The table summarizes the elastic constant C33, Young's modulus and mean nearest-neighbour distance computed for 7 crystals of space group P3m1, using the PET-OMat-S method as implemented in UPET.

```
crystal       C33 (GPa)  Young's modulus (GPa)  mean nearest-neighbour distance (Å)
AlB2PN2           608.0                  177.3                                 1.66
AlPtIr            423.7                  242.7                                 2.55
TiTa2NbCo8        341.2                  243.7                                 2.48
Co6Ni5Cu          338.4                  224.7                                 2.46
Al3Ga4BAs4N4      217.6                  131.9                                 1.97
InCuPd2           198.1                   79.8                                 2.69
Al4GaInAs6        126.5                   90.5                                 2.49
```

The highest elastic constant C33 is found for AlB2PN2 (608.0 GPa), the lowest for Al4GaInAs6 (126.5 GPa). A higher Young's modulus is generally accompanied by a higher elastic constant C33, although the trend is not strict. One counterexample is found in TiTa2NbCo8, whose Young's modulus is higher than that of AlB2PN2 (243.7 GPa against 177.3 GPa) while its elastic constant C33 is lower (341.2 GPa against 608.0 GPa).